# Films with (11-20) faces: minimum direct gap, electron affinity and ionisation energy

Values of minimum direct gap, electron affinity and ionisation energy for 8 films with (11-20) faces are given below. They were computed with CP2K 2026.2 using PBE. Before the property calculations, each structure was relaxed with LDA.

<table>
<tr><th>crystal</th><th>crystal structure</th><th>film</th><th>minimum direct gap (eV)</th><th>electron affinity (eV)</th><th>ionisation energy (eV)</th></tr>
<tr><td>CaZn2Sb2(11-20)</td><td>P-3m1</td><td>6.6 Å</td><td>0.72</td><td>3.649</td><td>3.97</td></tr>
<tr><td>Si2GeC(11-20)</td><td>P3m1</td><td>3.4 Å</td><td>0.65</td><td>4.198</td><td>4.82</td></tr>
<tr><td>ZnS(11-20)</td><td>R3m</td><td>7.5 Å</td><td>2.81</td><td>3.297</td><td>6.10</td></tr>
<tr><td>Ga3SbAsP(11-20)</td><td>P3m1</td><td>8.0 Å</td><td>1.29</td><td>3.901</td><td>4.76</td></tr>
<tr><td>Cd5Te4S(11-20)</td><td>R3m</td><td>4.5 Å</td><td>2.26</td><td>2.803</td><td>5.06</td></tr>
<tr><td>ScGaN2(11-20)</td><td>R-3m</td><td>9.3 Å</td><td>1.27</td><td>2.789</td><td>4.00</td></tr>
<tr><td>LuScO3(11-20)</td><td>P3m1</td><td>6.9 Å</td><td>3.16</td><td>1.573</td><td>4.59</td></tr>
<tr><td>ScZnAlO4(11-20)</td><td>R3m</td><td>8.0 Å</td><td>3.34</td><td>2.518</td><td>5.76</td></tr>
</table>

The data show a general tendency for electron affinity to fall as minimum direct gap rises. One exception: minimum direct gap is 2.81 eV for ZnS(11-20) and 1.27 eV for ScGaN2(11-20), while electron affinity is 3.297 eV for ZnS(11-20) and 2.789 eV for ScGaN2(11-20), so the electron affinity of ZnS(11-20) is larger despite its larger minimum direct gap. For the 3 entries that contain scandium, the mean minimum direct gap is 2.59 eV. It is 1.55 eV for all other entries.